Calculated data: outward shift of the neighbours, maximum shift of a host atom and maximum gap near the Fermi level of 6 point defects in crystals that contain oxygen. Method: LDA. Program: GPAW 26.7.0.

| crystal | crystal structure | defect | mean outward shift of neighbours (Å) | max. shift of a host atom (Å) | max. gap near the Fermi level (eV) |
|---|---|---|---|---|---|
| SiGeSn2O8 | Immm | Ge-on-Sn antisite, cell of 24 atoms | -0.08 | 0.11 | 1.458 |
| Mg2ZnO3 | P-3m1 | O vacancy (next to 3 Mg and 3 Zn), +1.2% biaxial strain in the (0001) plane, cell of 23 atoms | -0.04 | 0.14 | 1.932 |
| Si3GeO8 | C2 | Ge-on-Si antisite (site 2 of 2), cell of 24 atoms | 0.12 | 0.15 | 4.308 |
| Ba3SrTa2O9 | P-3m1 | Ta vacancy, cell of 29 atoms | -0.02 | 0.49 | 2.088 |
| SiGeO4 | P2_1 | O vacancy (site 1 of 4), cell of 23 atoms | -0.30 | 0.66 | 3.729 |
| WPbO4 | I4_1/a | W vacancy, cell of 23 atoms | 0.88 | 1.06 | 0.900 |

In this table, maximum gap near the Fermi level and outward shift of the neighbours show no clear relation. The largest maximum gap near the Fermi level is that of the Ge-on-Si antisite in Si3GeO8, at 4.308 eV. The smallest maximum gap near the Fermi level is that of the W vacancy in WPbO4, at 0.900 eV. The mean maximum gap near the Fermi level is 3.165 eV over the 3 crystals that contain germanium. Over the others it is 1.640 eV.